Here we list maximum shift of a host atom and outward shift of the neighbours for 12 point defects in crystals that contain platinum. The calculations used r2SCAN and were run in VASP.

```
crystal      crystal structure                                                            defect  max. shift of a host atom (Å)  mean outward shift of neighbours (Å)
PdPt3Si3Ge                  Pm  Pt vacancy (next to 1 Ge, 2 Pd, 2 Pt and 5 Si), cell of 31 atoms                          0.208                                -0.091
Nb2PtRu                 P4/mmm                               Ru-on-Nb antisite, cell of 32 atoms                          0.209                                -0.079
CuPt2W                  P4/mmm                               Cu-on-Pt antisite, cell of 32 atoms                          0.071                                -0.036
Cu3Pt               Cu3Au type                                      Cu vacancy, cell of 31 atoms                          0.034                                -0.022
Ni3PtSi4                    R3                               Si-on-Pt antisite, cell of 32 atoms                          0.336                                 0.022
CuPt                      R-3m                               Pt-on-Cu antisite, cell of 32 atoms                          0.056                                 0.027
Cu5Pt                     Cmmm                 Pt-on-Cu antisite (site 3 of 3), cell of 36 atoms                          0.077                                 0.040
YPtBi             half-Heusler                                       Y vacancy, cell of 23 atoms                          0.103                                 0.073
Ti4PdPt3Ge4              P-43m                               Pd-on-Ge antisite, cell of 24 atoms                          0.096                                 0.093
Hf2AlPt2Sb               I-42d                               Hf-on-Pt antisite, cell of 24 atoms                          0.492                                 0.095
PtSn2                 fluorite                               Sn-on-Pt antisite, cell of 24 atoms                          0.144                                 0.144
PtSb2                     Pa-3                               Sb-on-Pt antisite, cell of 24 atoms                          0.181                                 0.178
```

The maximum shift of a host atom does not follow the outward shift of the neighbours in any clear way in these data. The largest outward shift of the neighbours belongs to the Sb-on-Pt antisite in PtSb2 (0.178 Å). The smallest outward shift of the neighbours belongs to the Pt vacancy in PdPt3Si3Ge (-0.091 Å).